In the table, 6 point defects in crystals that contain magnesium are listed together with their distance to the site's neighbours, change in volume per atom and maximum gap near the Fermi level, obtained from PBEsol+D3(BJ) calculations performed in SIESTA.

```
crystal    crystal structure                                            defect  mean distance to neighbours (Å)  change in volume (%)  max. gap near the Fermi level (eV)
MgZnSn2O6                 R3                        Ga-doped, cell of 40 atoms                             1.99                   0.6                               1.535
MgZnO2                 P-4m2                        Al-doped, cell of 32 atoms                             1.81                   0.0                               1.938
MgCl2                   R-3m  12.5% Se, +2% biaxial strain in the (0001) plane                             2.63                  −1.0                               3.517
Mg3P2                  Pn-3m                                          6.25% Se                             2.78                   0.4                               0.753
Mg4Te3Se               P-4m2                         P-doped, cell of 32 atoms                             2.53                  −0.6                               2.084
MgZn4O5                   Cm                        Ga-doped, cell of 30 atoms                             1.89                   0.8                               1.138
```

The changes in volume per atom roughly run against the maximum gaps near the Fermi level, with the smaller changes in volume per atom found mostly among the crystals of larger maximum gap near the Fermi level. This does not hold for Ga-doped MgZnSn2O6 compared with Mg3P2 with 6.25% Se. With a larger maximum gap near the Fermi level, 1.535 eV versus 0.753 eV, Ga-doped MgZnSn2O6 nonetheless has a larger change in volume per atom, 0.6 % versus 0.4 %.